This table gives calculated values of the volume per atom, elastic constant C12 and Young's modulus for 11 crystals of space group I4/mmm. The calculations were carried out with MACE-MPA-0 in MACE 0.3.16.

| crystal | volume per atom (Å³) | C12 (GPa) | Young's modulus (GPa) |
|---|---|---|---|
| NaLaBi | 36.02 | 10.6 | 33 |
| BaMg4 | 32.06 | 22.7 | 19 |
| Gd2AsO2 | 18.94 | 69.1 | 39 |
| BaBe2P2 | 18.54 | 17.2 | 95 |
| CaC2 | 16.36 | 43.1 | 58 |
| NiRh2 | 13.27 | 125.1 | 290 |
| Co2Ir2Ru | 13.15 | 105.1 | 415 |
| Ta2AlRuPb4O12 | 13.02 | 136.8 | 195 |
| Zr2MoN3 | 11.68 | 239.7 | 271 |
| CoCu2 | 11.62 | 73.9 | 156 |
| Sc2AlN3 | 10.70 | 62.1 | 344 |

A higher elastic constant C12 usually goes together with a higher Young's modulus in this table. The comparison of Ta2AlRuPb4O12 with Sc2AlN3 runs against this pattern. Although Ta2AlRuPb4O12 has a higher elastic constant C12 (136.8 GPa versus 62.1 GPa), its Young's modulus of 195 GPa is lower than that of Sc2AlN3 (344 GPa). In this set, Zr2MoN3 stands at the top in elastic constant C12, with 239.7 GPa, and NaLaBi at the bottom, with 10.6 GPa.